Calculated values of elastic constant C44, longitudinal speed of sound and electron mean free path at 300 K follow for 9 crystals with the Heusler structure. Method: r2SCAN. Program: unnamed code.

```
crystal	C44 (GPa)	longitudinal speed of sound (km/s)	electron mean free path at 300 K (nm)
AlGaCo2	147.8	6.6	52.8
Al2CoRu	136.6	7.3	32.9
Al2NiRu	129.3	6.8	27.3
TaWMo2	99.6	5.5	18.5
PtWGe2	49.5	4.5	12.2
AlGaRu2	134.2	6.4	7.0
TaNb2W	44.5	4.7	5.3
ZrNbMo2	17.4	5.1	4.8
IrWGe2	37.0	4.6	3.9
```

Crystals with a longer electron mean free path at 300 K mostly have a higher elastic constant C44 as well. TaWMo2 and AlGaRu2 are an exception. The electron mean free path at 300 K of TaWMo2, 18.5 nm, exceeds that of AlGaRu2, 7.0 nm, yet the elastic constant C44 of TaWMo2 is lower: 99.6 GPa against 134.2 GPa.